The distance to the site's neighbours and maximum gap near the Fermi level given here for 6 point defects in crystals that contain rubidium are results of PBE calculations run in SIESTA.

```
crystal     crystal structure                                            defect  mean distance to neighbours (Å)  max. gap near the Fermi level (eV)
Rb2Ca2SbAs               P4mm   25% Ba, +1.5% biaxial strain in the (001) plane                           4.0749                                1.23
RbNaH2                 P4/mmm                        Sr-doped, cell of 32 atoms                           2.5150                                1.95
RbNaH2O2                   Pm                        Ag-doped, cell of 36 atoms                           2.2334                                2.44
RbLi2H3                 P-3m1                                            25% Mg                           2.2321                                1.97
RbLuO2                   R-3m                                          14.3% Hf                           2.1622                                3.51
RbKSn2O3                 R-3m  12.5% Sb, +1% biaxial strain in the (0001) plane                           2.0530                                0.97
```

Of all entries, RbLuO2 with 14.3% Hf has the largest maximum gap near the Fermi level (3.51 eV) and RbKSn2O3 with 12.5% Sb the smallest maximum gap near the Fermi level (0.97 eV). Within this table, the maximum gap near the Fermi level cannot be read from the distance to the site's neighbours.